For 12 crystals that contain arsenic, lattice thermal conductivity at 300 K and volume per atom were calculated with r2SCAN, using the unnamed code. The results are collected below.

| crystal | structure | lattice thermal conductivity at 300 K (W/(m K)) | volume per atom (Å³) |
|---|---|---|---|
| Ga3SbAsP | P3m1 | 22.6 | 23.86 |
| Ga4Sb3As | Amm2 | 22.0 | 27.31 |
| AlGaInAs3 | P3m1 | 21.4 | 24.64 |
| Ga2SbAs | Pmn2_1 | 21.0 | 25.66 |
| Ga5Sb4As | R3m | 21.0 | 27.63 |
| Ga5InAs6 | P3m1 | 20.9 | 23.68 |
| Ga4Sb3As | P3m1 | 20.0 | 27.31 |
| Ga2In5As7 | R3m | 14.8 | 26.87 |
| AlIn2Sb2As | P3m1 | 13.0 | 30.93 |
| In5Sb3As2 | Imm2 | 11.1 | 32.40 |
| Ga2InSbAs2 | P3m1 | 10.8 | 26.74 |
| AsO2 | C2/c | 7.1 | 10.44 |

At 32.40 Å³, the volume per atom of In5Sb3As2 is the largest in the table. At 10.44 Å³, that of AsO2 is the smallest. Compared crystal by crystal, volume per atom and lattice thermal conductivity at 300 K follow no recognizable pattern.

Splitting the table by whether the crystals contain antimony gives a mean volume per atom of 27.73 Å³ for those 8 and 21.41 Å³ for the others. With volumes per atom of 27.31 Å³ and 26.87 Å³, Ga4Sb3As (Amm2) and Ga2In5As7 are close in volume per atom. Their lattice thermal conductivities at 300 K, 22.0 W/(m K) and 14.8 W/(m K), differ clearly.